Crystals of space group P4/nmm that contain sulfur: calculated lattice parameter a, Poisson's ratio, shear modulus and Debye temperature

For each of 6 crystals of space group P4/nmm that contain sulfur, the workflow calculated the lattice parameter a, Poisson's ratio, shear modulus and Debye temperature with PBEsol, using the unnamed plane-wave code. The results are collected in the following table.

| crystal | a (Å) | Poisson's ratio | shear modulus (GPa) | elastic Debye temperature (K) |
|---|---|---|---|---|
| ZrSiS | 3.52 | 0.2253 | 95.0 | 560.39 |
| TiS | 3.33 | 0.2814 | 52.2 | 461.06 |
| HfSiS | 3.50 | 0.2235 | 99.4 | 454.72 |
| ThSO | 3.94 | 0.2944 | 70.2 | 359.49 |
| ThSbS | 4.14 | 0.2764 | 49.3 | 270.72 |
| In2SeS | 4.05 | 0.3573 | 19.5 | 210.08 |

Across the table, crystals with a higher shear modulus mostly have a lower Poisson's ratio, although the link is not strict. One exception is ThSO compared with ThSbS. Although the shear modulus of ThSO is higher, at 70.2 GPa against 49.3 GPa, its Poisson's ratio of 0.2944 is higher than the 0.2764 of ThSbS. The highest Poisson's ratio in this set belongs to In2SeS (0.3573), and the lowest Poisson's ratio belongs to HfSiS (0.2235).